Using VASP 6.6.1 and LDA, we obtained the minimum direct gaps of 18 crystals that contain silicon, listed in the table that follows. All structures were taken from an earlier relaxation with PBE. The mean atomic mass listed alongside is simply derived from each formula.

\begin{tabular}{lrrr}
\hline
crystal & structure & minimum direct gap (eV) & mean atomic mass (u) \\
\hline
ZrSi2O6 & C222 & 5.02 & 27.0 \\
HfSiO4 & F-43m & 4.66 & 45.1 \\
SiGeO4 & I-4 & 4.39 & 27.5 \\
TiSi2O6 & C222 & 4.12 & 22.2 \\
Si3N4 & I-43d & 4.07 & 20.0 \\
TiSiO4 & C2 & 3.76 & 23.3 \\
HfSi3O8 & Immm & 3.35 & 32.6 \\
Si2SnO6 & C2 & 3.27 & 30.1 \\
SnSiO4 & C222\_1 & 2.81 & 35.1 \\
SiGeO4 & P2\_1/c & 2.75 & 27.5 \\
Zr3Si3N8 & R3 & 2.33 & 33.6 \\
Mg2SiSnN4 & I-4 & 2.31 & 31.4 \\
GeSiC2 & R3m & 2.03 & 31.2 \\
HfSiC2 & R3m & 1.17 & 57.6 \\
SiSn3O8 & Immm & 1.17 & 42.7 \\
Si2Ge & P3m1 & 0.99 & 42.9 \\
Si4PbC5 & R3m & 0.95 & 38.0 \\
Si2Sn & C2/m & 0.51 & 58.3 \\
\hline
\end{tabular}

As a rule, though not a strict one, the mean atomic mass decreases as the minimum direct gap increases. Compare HfSiO4 and SiGeO4 (P2_1/c). HfSiO4 has the larger minimum direct gap, 4.66 eV against 2.75 eV, yet the mean atomic mass of HfSiO4, at 45.1 u, is higher than the 27.5 u of SiGeO4 (P2_1/c). The 10 crystals that contain oxygen have a mean minimum direct gap of 3.53 eV, compared with 1.79 eV for the rest.